Computed density, longitudinal speed of sound, Debye temperature and shear modulus across crystals that contain vanadium

Calculations with PET-OMat-S in UPET give the density, longitudinal speed of sound, Debye temperature and shear modulus shown here. The set holds 14 crystals that contain vanadium.

```
crystal             density (g/cm³)  longitudinal speed of sound (km/s)  elastic Debye temperature (K)  shear modulus (GPa)
HfVO4 (I4_1md)                7.046                               6.952                            549                 98.0
HfTi2V2Si3 (Pmmm)             6.418                               5.840                            395                 54.4
Nb3V3Fe2 (R3m)                7.852                               5.829                            383                 60.8
NbVW2Si4Ge4 (Pmmm)            8.636                               6.262                            515                126.9
Zr2V3Zn (R-3m)                6.657                               4.822                            277                 29.4
NbVW2Si5 (Cm)                 8.473                               6.333                            491                109.3
TaVP2 (Imm2)                  8.304                               6.204                            484                107.4
Ti4V2CN (P-3m1)               5.043                               6.505                            442                 48.9
HfNb2VO8 (Pmmm)               6.197                               7.022                            513                 77.2
VFeRu2 (Heusler)              9.542                               5.932                            445                 96.5
VRe3P4 (Pmm2)                10.912                               5.790                            430                105.8
V2FeRu (P4/mmm)               8.384                               6.186                            437                 78.6
TaVC2 (P3m1)                  8.440                               5.718                            382                 59.2
Ta4VN5 (P-6m2)               13.316                               6.792                            601                212.1
```

Longitudinal speed of sound spans from 4.822 km/s for Zr2V3Zn to 7.022 km/s for HfNb2VO8. So HfNb2VO8 has the highest longitudinal speed of sound and Zr2V3Zn the lowest longitudinal speed of sound. In most cases, the longitudinal speed of sound is higher when the Debye temperature is higher. This is a tendency, not a law. Not every crystal fits. NbVW2Si4Ge4 has a higher Debye temperature than Ti4V2CN (515 K against 442 K), but a lower longitudinal speed of sound (6.262 km/s against 6.505 km/s). The 3 crystals that contain hafnium have a mean longitudinal speed of sound of 6.605 km/s. The others average 6.034 km/s.